# Computed volume per atom, maximum zone-centre phonon frequency without LO shift, minimum optical phonon frequency and density of states near the Fermi level for crystals of space group P6_3/mmc

The table that follows reports the volume per atom, maximum zone-centre phonon frequency without LO shift, minimum optical phonon frequency and density of states near the Fermi level of 9 crystals of space group P6_3/mmc, each calculated with WC in SIESTA.

```
crystal  volume per atom (Å³)  max. phonon at Γ, no LO shift (cm⁻¹)  min. optical phonon at Γ (cm⁻¹)  DOS within 0.2 eV of the Fermi level (states/eV per atom)
La                       34.6                                 107.7                            38.41                                                       1.47
ScHfSi                   18.1                                 339.8                           102.31                                                       1.06
LuMg2                    24.5                                 232.9                            33.73                                                       0.90
NaCuAs                   20.1                                 263.1                            46.60                                                       0.64
NaAuAs                   22.4                                 203.9                            33.66                                                       0.64
BaTiTe3                  31.0                                 267.8                           -65.26                                                       0.49
Ti2SnC                   14.7                                 626.2                            70.24                                                       0.46
In                       25.8                                 117.8                            14.74                                                       0.45
Al                       16.4                                 326.1                            83.62                                                       0.41
```

- There is a broad tendency for the volume per atom to be smaller in crystals whose maximum zone-centre phonon frequency without LO shift is higher.
- The trend does not hold for BaTiTe3 and NaAuAs. Although the maximum zone-centre phonon frequency without LO shift of BaTiTe3, 267.8 cm⁻¹, is higher than that of NaAuAs, 203.9 cm⁻¹, its volume per atom is larger, at 31.0 Å³ against 22.4 Å³.
- The highest maximum zone-centre phonon frequency without LO shift in the table belongs to Ti2SnC (626.2 cm⁻¹), and the lowest belongs to La (107.7 cm⁻¹).
- With an almost equal maximum zone-centre phonon frequency without LO shift, 263.1 cm⁻¹ for NaCuAs and 267.8 cm⁻¹ for BaTiTe3, the two crystals still differ clearly in their volume per atom: 20.1 Å³ against 31.0 Å³.

Where the table lists a negative phonon frequency, this should be read as an imaginary frequency, which means the structure is not stable in this form.